### Results for crystals of space group C2/m: volume per atom, formation energy and density

The following 9 crystals of space group C2/m are shown with volume per atom, formation energy and density. The calculations used SevenNet-0 and were run in SevenNet. Unlike the other values, the mean atomic mass follows directly from the formula.

```
crystal,mean atomic mass (u),volume per atom (Å³),formation energy (eV/atom),density (g/cm³)
Li5SbO5,21.5,10.1,-1.91,3.5
Sc2Si2O7,23.5,11.8,-3.21,3.3
SiGeO4,27.5,9.8,-2.06,4.7
Mg2GeSnO6,33.6,10.4,-2.01,5.4
MgTi2Se2S2,48.9,19.3,-1.30,4.2
HfNbIr2O8,65.3,11.8,-1.89,9.2
Co2CuRu,70.6,12.0,0.18,9.8
Ni2Rh3Ru,87.9,13.2,0.08,11.1
Pb6Se5O,137.8,28.7,-0.58,8.0
```

The volume per atom and the mean atomic mass tend to go together. A larger volume per atom usually comes with a higher mean atomic mass. Compare MgTi2Se2S2 and Co2CuRu. The volume per atom is larger for MgTi2Se2S2 (19.3 Å³) than for Co2CuRu (12.0 Å³). The mean atomic mass is lower for MgTi2Se2S2 (48.9 u) than for Co2CuRu (70.6 u).